Density, formation energy and volume per atom in crystals of two elements, calculated values

Each row gives one of 10 crystals of two elements, with the density, formation energy and volume per atom calculated with PBEsol in GPAW 26.7.0.

\begin{tabular}{lrrrr}
\hline
crystal & structure & density (g/cm³) & formation energy (eV/atom) & volume per atom (Å³) \\
\hline
Ni3Cu5 & Cm & 9.33 & 0.022 & 11.0 \\
PdF4 & I4\_1md & 4.74 & -1.152 & 12.8 \\
InN & NiAs type & 8.32 & 0.328 & 12.9 \\
RuRe3 & P2\_1/m & 19.14 & 0.060 & 14.3 \\
Mn2S3 & R-3c & 4.73 & -0.665 & 14.5 \\
TiO2 & Pnma & 2.67 & -3.050 & 16.6 \\
Ti2Ge & Fd-3m & 5.34 & -0.092 & 17.4 \\
InSb & NiAs type & 7.15 & 0.028 & 27.5 \\
KBi2 & cubic Laves & 7.22 & -0.301 & 35.0 \\
Rb3Bi2 & C2/c & 4.98 & -0.327 & 44.9 \\
\hline
\end{tabular}

As a rule, the density is higher where the formation energy is higher, with some exceptions. One exception is InN. It has a higher formation energy than Ni3Cu5, 0.328 eV/atom against 0.022 eV/atom, but a lower density, 8.32 g/cm³ against 9.33 g/cm³. RuRe3 has the highest density in the table (19.14 g/cm³). The lowest belongs to TiO2 (2.67 g/cm³).